## Films with (100) faces: net spin moment per atom, work function and density of states near the Fermi level

For 11 films with (100) faces we calculated the net spin moment per atom, work function and density of states near the Fermi level with PBEsol in SIESTA 5.4.2, and the results are gathered in the table below. The crystal structures used here had been relaxed beforehand with PBE.

```
crystal	crystal structure	film	net moment per atom (μB)	work function (eV)	DOS within 0.2 eV of the Fermi level (states/eV per atom)
TiVO4(100)	I-4m2	7.5 Å	0.14	4.672	0.40
VO2(100)	P4_2/mnm	6.9 Å	0.33	5.663	0.41
MnGaGe(100)	P4/nmm	3.9 Å	1.09	4.365	0.64
TiAu3(100)	I4/mmm	8.5 Å	0.07	4.744	0.72
AlFe6AsN2(100)	I-42m	5.2 Å	1.02	4.182	0.99
MnFeNi2(100)	I-4m2	5.3 Å	1.99	4.139	1.05
MnFe6(100)	C2/m	13.3 Å	2.19	3.929	1.06
Fe2Ru(100)	Fmmm	5.7 Å	1.79	3.906	1.17
NiPt(100)	C2/m	13.1 Å	0.57	5.366	1.67
Ni3Pt(100)	C2/m	8.5 Å	0.64	5.295	1.72
Ni3Pt2(100)	C2/m	3.7 Å	0.69	5.137	1.92
```

As a rule of thumb for this table, a larger net spin moment per atom goes along with a smaller work function, though not in every case. The tendency does not hold for NiPt(100) and TiAu3(100). Although the net spin moment per atom of NiPt(100) is larger (0.57 μB against 0.07 μB), its work function is larger than that of TiAu3(100) (5.366 eV against 4.744 eV).

The 4 crystals that contain iron have a mean net spin moment per atom of 1.75 μB, while the others average 0.50 μB. Of all the crystals in the table, MnFe6(100) has the largest net spin moment per atom at 2.19 μB, while TiAu3(100) has the smallest at 0.07 μB.